Calculated values: mean nearest-neighbour distance, formation energy and density of states near the Fermi level of crystals of space group Cm

In the following table, 11 crystals of space group Cm are compared by their mean nearest-neighbour distance, formation energy and density of states near the Fermi level, as calculated with PBEsol in the unnamed plane-wave code. As a quantity determined by the formula, the mean atomic mass is not among the calculated results.

\begin{tabular}{lrrrr}
\hline
crystal & mean nearest-neighbour distance (Å) & mean atomic mass (u) & formation energy (eV/atom) & DOS within 0.2 eV of the Fermi level (states/eV per atom) \\
\hline
CrWN2 & 2.01 & 66 & -0.1590 & 0.555 \\
NbW2CN2 & 2.17 & 83 & -0.6678 & 0.303 \\
AlGaIn2AsN3 & 2.06 & 55 & -0.2272 & 0.115 \\
Si3GeC4 & 1.76 & 26 & 0.5639 & 0.164 \\
Si5C3 & 1.78 & 22 & 0.4655 & 0.226 \\
HfTi & 2.93 & 113 & 0.0386 & 1.040 \\
Ti3CrCN3 & 2.05 & 31 & -1.3665 & 0.272 \\
NiCu2Ir & 2.49 & 95 & 0.0980 & 1.083 \\
HfTa & 2.84 & 180 & 0.1177 & 1.427 \\
AlGa3Sb2N2 & 2.12 & 63 & -0.0535 & 0.196 \\
SnC7 & 1.53 & 25 & 0.7107 & 0.216 \\
\hline
\end{tabular}

A higher mean atomic mass tends to go with a larger mean nearest-neighbour distance, although the relation is not strict. Against this tendency, the mean nearest-neighbour distance of CrWN2 is smaller than that of AlGaIn2AsN3, 2.01 Å as opposed to 2.06 Å, even though CrWN2 has the higher mean atomic mass of the two (66 u as opposed to 55 u). At 2.93 Å, HfTi has the largest mean nearest-neighbour distance in the table, and SnC7, at 1.53 Å, has the smallest.